The following table contains band gap, maximum zone-centre phonon frequency without LO shift, shear modulus and effective electron mass for 7 crystals that contain iodine. The values were calculated with tblite 0.8.0 at the GFN1-xTB level.

```
crystal          band gap (eV)  max. phonon at Γ, no LO shift (cm⁻¹)  shear modulus (GPa)  electron mass (mₑ)
LiAg3I4 (C2/m)             1.9                                 247.7                 17.2                 0.3
NaAg4I5 (C2/m)             2.0                                 168.7                 15.5                 0.3
Cu2IBr (Pmc2_1)            2.4                                 191.0                 14.3                 0.2
Ag3IBr2 (P-3m1)            1.7                                 136.3                 11.5                 0.5
Ag2ICl (R-3m)              1.5                                 162.5                 12.3                 0.5
CuAg3I4 (R-3m)             1.6                                 130.1                 18.6                 0.3
NaAg3I4 (P-43m)            2.9                                 199.3                  6.9                 0.3
```

Where the maximum zone-centre phonon frequency without LO shift is higher, the band gap is, as a rule, larger too. Against this trend, the band gap of LiAg3I4 (1.9 eV) is smaller than that of Cu2IBr (2.4 eV), even though the maximum zone-centre phonon frequency without LO shift of LiAg3I4 (247.7 cm⁻¹) is higher than that of Cu2IBr (191.0 cm⁻¹). The highest maximum zone-centre phonon frequency without LO shift in the table is found for LiAg3I4 (247.7 cm⁻¹), the lowest for CuAg3I4 (130.1 cm⁻¹).